For 14 crystals that contain zinc I calculated the minimum optical phonon frequency, mean nearest-neighbour distance and formation energy with PET-MAD-S 1.6, using UPET. The results are in the table.

| crystal | structure | min. optical phonon at Γ (cm⁻¹) | mean nearest-neighbour distance (Å) | formation energy (eV/atom) |
|---|---|---|---|---|
| ZnPb4Se4S | I4mm | −123.12 | 2.7078 | −0.6146 |
| SrZnF4 | P4/mmm | −118.74 | 2.2767 | −3.2758 |
| ZnAu2SiS4 | I-42m | −70.36 | 2.2675 | −0.4109 |
| K2CaZnF6 | P4/mmm | −51.67 | 2.2243 | −3.2702 |
| ZnHg2SeS2 | Cm | 23.17 | 2.4350 | −0.4680 |
| Zn3Cd5Te8 | Cm | 25.08 | 2.7187 | −0.5763 |
| Zn3Cd2Se2S3 | R3m | 29.58 | 2.4105 | −0.8598 |
| Mg2ZnCdTe4 | Cm | 37.06 | 2.7263 | −0.8312 |
| HfZnCu2Se4 | I-42m | 46.43 | 2.4392 | −0.7394 |
| Ca2ZnBi2 | Ibam | 50.77 | 2.9257 | −0.7879 |
| Zn2Sn2SbAsP2 | P1 | 70.11 | 2.4619 | −0.2122 |
| ZnAgPt2 | Pmmm | 72.88 | 2.7140 | −0.3026 |
| ZnAl | WC type | 90.01 | 2.7795 | 0.0705 |
| ScZn2Au | Heusler | 114.20 | 2.7538 | −0.4921 |

On the whole, the mean nearest-neighbour distance is larger where the minimum optical phonon frequency is higher. I note Zn3Cd2Se2S3 against ZnPb4Se4S as an exception: the minimum optical phonon frequency is 29.58 cm⁻¹ vs. −123.12 cm⁻¹, so the minimum optical phonon frequency of Zn3Cd2Se2S3 is higher, while its mean nearest-neighbour distance, 2.4105 Å, is smaller than the 2.7078 Å I get for ZnPb4Se4S. I get the largest mean nearest-neighbour distance for Ca2ZnBi2, at 2.9257 Å, and the smallest mean nearest-neighbour distance for K2CaZnF6, at 2.2243 Å. Reading the phonon table: any frequency given with a minus sign is really an imaginary one. A structure with such a mode is not stable in this form.